The following table gives calculated values for the maximum shift of a host atom and defect formation energy of 8 zinc vacancies in crystals that contain oxygen. The calculations were carried out in VASP with LDA.

| crystal | crystal structure | defect | max. shift of a host atom (Å) | defect formation energy (eV) |
|---|---|---|---|---|
| MgZnSn2O6 | R3 | Zn vacancy, cell of 39 atoms | 0.2 | 6.82 |
| Mg3Zn5O8 | Amm2 | Zn vacancy (site 3 of 3), cell of 31 atoms | 0.2 | 6.22 |
| Zn2Al3GaO8 | Cm | Zn vacancy (site 2 of 2), cell of 27 atoms | 0.1 | 6.18 |
| MgZnO2 | P3m1 | Zn vacancy, +1.5% biaxial strain in the (0001) plane, cell of 35 atoms | 0.6 | 6.09 |
| Mg3Zn2CdO6 | P3m1 | Zn vacancy (site 1 of 2), cell of 35 atoms | 0.3 | 5.93 |
| MgZn4CdO6 | R3 | Zn vacancy (site 1 of 2), cell of 23 atoms | 0.4 | 5.86 |
| Mg3ZnO4 | R-3m | Zn vacancy, cell of 31 atoms | 0.1 | 5.68 |
| Mg2ZnO3 | P2_1/m | Zn vacancy, cell of 23 atoms | 0.1 | 5.56 |

We find no clear connection between defect formation energy and maximum shift of a host atom among these crystals.

The defect energies below are for neutral defects, with atoms exchanged with the pure elements.